### Calculated density and volume per atom for crystals of space group Pn-3m

With r2SCAN in VASP 6.6.1, the density and volume per atom were calculated for 10 crystals of space group Pn-3m. The results are listed in the table. The mean atomic mass is fixed by the formula. It is not obtained from the calculations.

| crystal | mean atomic mass (u) | density (g/cm³) | volume per atom (Å³) |
|---|---|---|---|
| Cu2O3 | 35.02 | 5.8 | 10.02 |
| Li2O | 9.96 | 1.4 | 11.88 |
| Ru2Si3Ge | 59.84 | 6.4 | 15.42 |
| Au2O | 136.65 | 12.8 | 17.66 |
| Zn3P2 | 51.62 | 4.8 | 18.01 |
| Hg3As2 | 150.32 | 9.1 | 27.35 |
| Mg3Sb2 | 63.29 | 3.6 | 29.00 |
| Sn3As2 | 101.19 | 5.5 | 30.67 |
| Cd3Bi2 | 151.04 | 7.5 | 33.53 |
| In2S | 87.23 | 3.2 | 44.79 |

The volume per atom ranges from 10.02 Å³ for Cu2O3 to 44.79 Å³ for In2S. The volume per atom and the mean atomic mass tend to rise together. A larger volume per atom is mostly found with a higher mean atomic mass. Against this tendency, the mean atomic mass of Mg3Sb2 (63.29 u) is lower than that of Au2O (136.65 u), although Mg3Sb2 has a larger volume per atom (29.00 Å³ against 17.66 Å³). Of these crystals, 3 contain oxygen. Their mean volume per atom is 13.19 Å³. For the others, it is 28.40 Å³.